### Table of density, formation energy and volume per atom for crystals that contain lutetium

The table below lists the calculated density, formation energy and volume per atom of 17 crystals that contain lutetium, obtained with PBEsol in the unnamed plane-wave code.

| crystal | density (g/cm³) | formation energy (eV/atom) | volume per atom (Å³) |
|---|---|---|---|
| LuNbS4 (I4_1/a) | 5.16 | -1.209 | 21.250 |
| LuScSiGeO7 (P1) | 5.27 | -2.935 | 12.395 |
| LuAl2GaO6 (C2/m) | 5.73 | -2.828 | 11.446 |
| LuSc4N5 (I4/m) | 6.13 | -2.030 | 11.516 |
| Lu2GeTe (I-42d) | 6.62 | -0.473 | 34.510 |
| LaLuY2O6 (Pm) | 7.10 | -3.538 | 13.748 |
| Lu3ZrP4 (Pm-3m) | 7.90 | -1.580 | 19.446 |
| LuTlTe2 (I4/mcm) | 8.14 | -0.746 | 32.353 |
| LuGaO3 (P6_3cm) | 8.26 | -2.795 | 11.765 |
| LaLuO3 (Pnma) | 8.36 | -3.542 | 14.368 |
| NaLuRhSb (P4_222) | 8.61 | -0.379 | 20.384 |
| Lu4Y2O9 (R3) | 8.87 | -3.563 | 12.749 |
| LuGaO3 (R-3c) | 9.08 | -2.675 | 10.708 |
| LuAlBi2O6 (P4/mmm) | 9.32 | -1.927 | 12.756 |
| LuAgTe2 (I4/mcm) | 9.50 | -0.545 | 23.507 |
| LuRu3Si2 (P6/mmm) | 9.56 | -0.634 | 15.473 |
| Lu3N2 (R-3m) | 11.37 | -1.501 | 16.145 |

The volume per atom ranges from 10.708 Å³ for LuGaO3 (R-3c) up to 34.510 Å³ for Lu2GeTe. Next, set volume per atom against formation energy. On the whole, the crystals with a larger volume per atom are those with a higher formation energy. LaLuO3 runs against this trend. Its volume per atom is larger than that of LuSc4N5 (14.368 Å³ against 11.516 Å³), yet its formation energy is lower (-3.542 eV/atom against -2.030 eV/atom). Likewise, compare Lu4Y2O9 with LuGaO3 (R-3c). The volume per atom of Lu4Y2O9 is larger (12.749 Å³ versus 10.708 Å³), and still its formation energy of -3.563 eV/atom is lower than that of LuGaO3 (R-3c), which is -2.675 eV/atom. If only the 3 crystals that contain tellurium are taken, the mean volume per atom is 30.123 Å³. Without them it is 14.582 Å³.